This data set holds 16 point defects in crystals that contain barium with their density of states near the Fermi level and substitution energy, all calculated with PBE using VASP 6.6.1.

| crystal | crystal structure | defect | DOS within 0.4 eV of the Fermi level (states/eV per atom) | substitution energy (eV) |
|---|---|---|---|---|
| BaAl5O9 | P6_3/mmc | C-doped, cell of 30 atoms | 0.384 | 7.78 |
| Ba2HfTaO6 | P4/mmm | Cl-doped, cell of 30 atoms | 0.203 | 4.95 |
| BaTi2As2O | P4/mmm | N-doped, cell of 24 atoms | 0.595 | 2.27 |
| BaCaAl8 | Cmmm | Cs-doped, cell of 40 atoms | 0.287 | 1.98 |
| BaZnCuAs2 | I-4m2 | Hf-doped, cell of 25 atoms | 0.303 | 1.55 |
| BaAl9Fe2 | P6/mmm | Cr-doped, cell of 24 atoms | 0.521 | 1.52 |
| Ba3Al3SiGe2 | R32 | Zn-doped, cell of 36 atoms | 0.530 | 0.41 |
| BaSr | CsCl type | K-doped, cell of 32 atoms | 1.488 | 0.38 |
| BaPtP | P2_13 | Se-doped, cell of 24 atoms | 0.414 | 0.06 |
| Ba5Si3 | P4/ncc | Sr-doped, cell of 32 atoms | 0.634 | -0.13 |
| Ba2Hg3Pd7O14 | C2/m | Pt-doped, cell of 26 atoms | 0.206 | -0.19 |
| BaNaP6 | Cm | Hf-doped, cell of 32 atoms | 0.170 | -0.21 |
| BaMg2Al2 | Cm | Si-doped, cell of 30 atoms | 0.527 | -0.36 |
| Ba2TaSnO6 | P4/mmm | In-doped, cell of 40 atoms | 0.059 | -0.94 |
| BaSrSi4 | P-3m1 | Ni-doped, cell of 24 atoms | 0.376 | -0.94 |
| Ba2YCu3O8 | P4/mmm | La-doped, cell of 28 atoms | 0.397 | -3.29 |

At the two ends of the range of density of states near the Fermi level stood K-doped BaSr with 1.488 states/eV per atom and In-doped Ba2TaSnO6 with 0.059 states/eV per atom. The substitution energy and the density of states near the Fermi level showed no clear relation in this table.

Each defect was neutral, and its energy was referenced to the pure elements with which atoms were exchanged.